**A comparison of heat capacity at 300 K, shear modulus and volume per atom across crystals of three elements**

For 13 crystals of three elements, the heat capacity at 300 K, shear modulus and volume per atom were calculated with PBEsol using VASP 6.6.1, and the results are gathered in the following table.

```
crystal   structure  isobaric heat capacity at 300 K (J/(K·mol of atoms))  shear modulus (GPa)  volume per atom (Å³)
YInCu2      Heusler                                                    25                42.88                 17.48
RbYTe2         R-3m                                                    25                17.72                 36.00
CdHg2Te3      I-4m2                                                    25                13.87                 34.51
In2SbAs        P3m1                                                    24                21.61                 31.38
Y4SeS3        Pm-3m                                                    24                43.51                 21.02
Al3GaAu2      Pn-3m                                                    24                38.22                 18.10
Ca4SeS3       Pm-3m                                                    24                39.77                 23.17
ZnSiAs2       I-42d                                                    23                44.28                 21.39
Li2CuGe       F-43m                                                    22                47.15                 12.73
HfNbC           R3m                                                    21                51.98                 14.80
LaNbO4         C2/c                                                    20                54.83                 13.55
ScHfN2       P4/mmm                                                    19               190.41                 11.19
Al3InN4          Cm                                                    17                94.50                 11.63
```

As a rough tendency, rather than a strict rule, the shear modulus is lower for those crystals whose heat capacity at 300 K is higher. YInCu2 runs against this tendency: its heat capacity at 300 K of 25 J/(K·mol of atoms) is higher than that of In2SbAs (24 J/(K·mol of atoms)), yet its shear modulus, 42.88 GPa, is higher than the 21.61 GPa found for In2SbAs. Taken as a group, the 3 crystals that contain yttrium show a mean heat capacity at 300 K of 25 J/(K·mol of atoms), compared with 22 J/(K·mol of atoms) for the others.